For 11 crystals that contain niobium, the effective electron mass, band gap and volume per atom given below were obtained from r2SCAN+rVV10 calculations carried out in the unnamed code.

| crystal | electron mass (mₑ) | band gap (eV) | volume per atom (Å³) |
|---|---|---|---|
| Nb6PbO16 (Amm2) | 0.60 | 2.1 | 12.90 |
| NaLiTaNbO6 (R3) | 1.24 | 3.7 | 11.23 |
| Li2TaNbO6 (R-3) | 0.66 | 3.3 | 10.49 |
| TaNbAg2O6 (R-3) | 0.48 | 1.9 | 12.00 |
| NbAlO4 (Pbcn) | 1.03 | 3.2 | 9.98 |
| K2TaNbO6 (Fm-3m) | 0.42 | 2.3 | 12.65 |
| CsRbK2Nb4O12 (I4/mmm) | 0.42 | 1.9 | 13.08 |
| KNaTaNbO6 (R3) | 0.60 | 2.7 | 12.43 |
| YNbO4 (P2_1) | 1.54 | 3.0 | 11.84 |
| NbAlO4 (Cmc2_1) | 2.31 | 3.4 | 11.81 |
| TaNbH2O6 (R-3) | 0.56 | 2.5 | 8.87 |

A larger effective electron mass is, for most entries, accompanied by a larger band gap. YNbO4 and Li2TaNbO6 run counter to this tendency. With 1.54 mₑ, YNbO4 has a larger effective electron mass than Li2TaNbO6 with 0.66 mₑ, but a smaller band gap: 3.0 eV compared with 3.3 eV. For the crystals that contain potassium, 3 in number, the effective electron mass averages 0.48 mₑ. The others average 1.05 mₑ.